### Comparing transverse speed of sound, density of states near the Fermi level, heat capacity at 300 K and entropy at 298 K among crystals that contain zirconium

For 8 crystals that contain zirconium, the transverse speed of sound, density of states near the Fermi level, heat capacity at 300 K and entropy at 298 K were computed with PBEsol. The program used was VASP. The table summarises the results.

| crystal | transverse speed of sound (km/s) | DOS within 0.2 eV of the Fermi level (states/eV per atom) | isobaric heat capacity at 300 K (J/(K·mol of atoms)) | entropy at 298 K (J/(K·mol of atoms)) |
|---|---|---|---|---|
| Sc3ZrN4 (Pm-3m) | 5.85 | 0.141 | 19.14 | 15 |
| Zr3TiC4 (Pm-3m) | 5.18 | 0.143 | 18.83 | 16 |
| ZrMoC2 (P-6m2) | 4.34 | 0.200 | 18.28 | 17 |
| ZrSi (Cmcm) | 4.12 | 0.276 | 22.21 | 24 |
| Zr3InN4 (Pm-3m) | 3.87 | 0.301 | 20.86 | 22 |
| ZrHf3N4 (Pm-3m) | 3.71 | 0.308 | 20.02 | 21 |
| ZrTa3C4 (Pmmm) | 4.22 | 0.319 | 18.73 | 20 |
| ZrIrSi3 (I4mm) | 2.15 | 0.404 | 23.02 | 31 |

- There is a general tendency for the entropy at 298 K to be lower where the transverse speed of sound is higher.
- The trend does not hold for ZrSi and ZrHf3N4. Although the transverse speed of sound of ZrSi is higher (4.12 km/s compared with 3.71 km/s), its entropy at 298 K of 24 J/(K·mol of atoms) is higher than the 21 J/(K·mol of atoms) of ZrHf3N4.
- Of the crystals in the table, Sc3ZrN4 has the highest transverse speed of sound, 5.85 km/s, and ZrIrSi3 has the lowest, 2.15 km/s.